**Films with (001) faces, calculated minimum direct gap, ionisation energy and electron affinity**

The table lists the minimum direct gap, ionisation energy and electron affinity of 9 films with (001) faces, calculated with PBEsol in VASP.

| crystal | crystal structure | film | minimum direct gap (eV) | ionisation energy (eV) | electron affinity (eV) |
|---|---|---|---|---|---|
| Ag2SeO4(001) | Fddd | 9.4 Å | 0.6 | 6.29 | 5.7 |
| La2O3(001) | P-3m1 | 18.1 Å | 4.0 | 5.53 | 1.6 |
| Zr3Si3S4O8(001) | – | 8 Å, S at the surface | 1.6 | 5.95 | 4.7 |
| Sr4H7Cl(001) | – | 14 Å, Cl at the surface | 3.4 | 5.56 | 2.5 |
| Sc2SnO5(001) | Cmcm | 15.7 Å | 3.6 | 5.34 | 2.0 |
| Al2Ga2SiO8(001) | C2/m | 22.4 Å | 1.8 | 6.61 | 4.9 |
| Si(001) | diamond | 5.4 Å, H-capped | 1.9 | 5.36 | 3.5 |
| NaVO3(001) | C2/c | 11.1 Å | 2.9 | 6.85 | 3.9 |
| HfTiO4(001) | P2_1 | 5.0 Å | 2.8 | 4.68 | 2.1 |

Of the crystals listed, La2O3(001) has the largest minimum direct gap (4.0 eV) and Ag2SeO4(001) the smallest minimum direct gap (0.6 eV). In most cases, a larger minimum direct gap goes with a smaller electron affinity. The tendency does not hold for Sr4H7Cl(001) and HfTiO4(001). The minimum direct gap of Sr4H7Cl(001) is larger, 3.4 eV against 2.8 eV, but its electron affinity, 2.5 eV, is larger than that of HfTiO4(001), 2.1 eV. The mean minimum direct gap is 1.8 eV among the 3 crystals that contain silicon and 2.9 eV among the others.